### Computed density of states near the Fermi level and degree of spin polarisation near the Fermi level for crystals of space group R-3m

Using PBEsol in VASP, we calculated the density of states near the Fermi level and degree of spin polarisation near the Fermi level of 10 crystals of space group R-3m, and the results are collected in the table below. The structures used here come from an earlier relaxation with PBE, a different method from the one used for the values. Unlike the other columns, the mean atomic mass was not calculated but simply read off the chemical formula.

| crystal | mean atomic mass (u) | DOS within 0.2 eV of the Fermi level (states/eV per atom) | degree of spin polarisation (%) |
|---|---|---|---|
| GaTlCo4Re2 | 110.3 | 1.0 | 4.69 |
| CoRu4 | 92.6 | 1.3 | 6.22 |
| Co3Ag3Sn2 | 92.2 | 0.8 | 56.58 |
| FeRu | 78.5 | 1.2 | 1.10 |
| Co3Cu3Sn2 | 75.6 | 1.1 | 62.03 |
| Ni3Ru | 69.3 | 1.7 | 34.22 |
| Co2Cu3 | 61.7 | 0.9 | 62.63 |
| ZnNi4 | 60.0 | 1.5 | 63.33 |
| Fe3Ni2 | 57.0 | 1.2 | 71.28 |
| Fe4Ni | 56.4 | 1.1 | 59.61 |

No crystal in the table has a degree of spin polarisation near the Fermi level above that of Fe3Ni2, which comes to 71.28 %, and none falls below that of FeRu, at 1.10 %. Where the degree of spin polarisation near the Fermi level is higher, the mean atomic mass is usually lower.

The trend is not without exceptions. The degree of spin polarisation near the Fermi level of CoRu4 is higher than that of FeRu, 6.22 % compared with 1.10 %, but the mean atomic mass of CoRu4 is higher: 92.6 u against 78.5 u. A mean degree of spin polarisation near the Fermi level of 13.85 % for the 3 crystals that contain ruthenium compares with 54.31 % for all the others.